**Density and volume per atom for a set of crystals of four elements**

The table lists the density and volume per atom of 9 crystals of four elements, calculated with rev-vdW-DF2 in VASP 6.6.1. The formula alone fixes the mean atomic mass, so it is not a result of the calculations.

| crystal | structure | density (g/cm³) | mean atomic mass (u) | volume per atom (Å³) |
|---|---|---|---|---|
| Ga2AgSbS5 | P3m1 | 4.433 | 58.8 | 22.034 |
| Ge4SnSeS4 | R3m | 4.715 | 61.6 | 21.712 |
| VMoSn2Se8 | P2/m | 6.048 | 84.7 | 23.248 |
| HgGeSb2Te5 | P3m1 | 7.046 | 128.3 | 30.237 |
| Mo4Te3Se3O2 | Pm | 7.051 | 86.3 | 20.322 |
| WMo2SnTe8 | P3m1 | 7.909 | 126.3 | 26.512 |
| WMoTe2Se2 | Pm | 8.193 | 115.5 | 23.406 |
| TaNbW2Se8 | Pmm2 | 8.274 | 106.1 | 21.294 |
| TaWTe3S | P3m1 | 8.980 | 129.9 | 24.027 |

As a rule, where the density is higher, the mean atomic mass is higher too. One exception is TaNbW2Se8. Its density is higher than that of HgGeSb2Te5, 8.274 g/cm³ against 7.046 g/cm³, but its mean atomic mass is lower, 106.1 u against 128.3 u. HgGeSb2Te5 has heavier atoms than TaNbW2Se8 and is still less dense. Each atom of HgGeSb2Te5 occupies 30.237 Å³, each atom of TaNbW2Se8 only 21.294 Å³, and this difference in volume decides the density.